Ionisation energy and electron affinity for single layers that contain tellurium

Each row is one of 9 single layers that contain tellurium. The columns hold ionisation energy and electron affinity. The values come from MS2 calculations run in GPAW 26.7.0. Before these calculations, all structures had been relaxed with PBE.

| crystal | ionisation energy (eV) | electron affinity (eV) |
|---|---|---|
| NiBiSbTe4 | 4.49 | 4.10 |
| MnBiSbTe4 | 4.69 | 4.09 |
| WMoTe4 | 4.94 | 3.86 |
| GeBiSbTe4 | 5.17 | 4.24 |
| BiSb5Te9 | 5.17 | 4.45 |
| CrGeTe3 | 5.17 | 4.66 |
| CrMoGe2Te6 | 5.24 | 4.89 |
| TiMoTe2Se2 | 5.25 | 5.11 |
| Hf3TeS5 | 6.10 | 4.99 |

Crystals with a larger electron affinity mostly have a higher ionisation energy as well. NiBiSbTe4 and WMoTe4 run against this tendency. The electron affinity of NiBiSbTe4 is larger, at 4.10 eV against 3.86 eV. Yet its ionisation energy is lower, at 4.49 eV against 4.94 eV. The mean electron affinity is 4.22 eV for the 4 crystals that contain antimony. For the remaining crystals it is 4.70 eV. The electron affinity ranges from 3.86 eV for WMoTe4 to 5.11 eV for TiMoTe2Se2.